### Crystals of space group R-3m that contain oxygen: formation energy and refractive index

In this exercise we look at 18 crystals of space group R-3m that contain oxygen. For each one, the formation energy and refractive index were calculated with r2SCAN, using the unnamed code.

```
crystal    formation energy (eV/atom)  long-wavelength refractive index
YAgO2                          -2.491                             2.145
YAuO2                          -2.453                             2.263
Sr3Ta2O8                       -3.215                             1.826
MgZnO2                         -2.252                             1.939
Cs2O                           -1.122                             2.011
AgBiO2                         -0.654                             2.448
Ca3Ta2O8                       -3.181                             1.845
GaCuO2                         -1.510                             2.339
Ba2CuO2F                       -2.578                             1.869
YCuO2                          -2.601                             2.152
Ca2AuBrO2                      -2.279                             2.008
Cs2Ge2O3                       -1.504                             2.035
Ba3Nb2O8                       -3.163                             1.887
AlCuO2                         -2.289                             2.292
NaYO2                          -3.052                             1.830
Cs2Pb2O3                       -1.384                             2.090
Sr3V2O8                        -3.134                             1.895
LiAlO2                         -2.970                             1.706
```

As a rule, formation energy and refractive index move together in this table. A higher formation energy tends to come with a higher refractive index, though not in every case. A departure from this is found for MgZnO2 and YCuO2. Although the formation energy of MgZnO2 is higher (-2.252 eV/atom versus -2.601 eV/atom), its refractive index is lower (1.939 versus 2.152). Cs2O and AlCuO2 also go against the tendency. The formation energy of Cs2O is higher (-1.122 eV/atom versus -2.289 eV/atom), and still the refractive index of Cs2O, at 2.011, is lower than that of AlCuO2, at 2.292. Of all the crystals listed, AgBiO2 has the highest refractive index, 2.448, while LiAlO2 has the lowest, 1.706.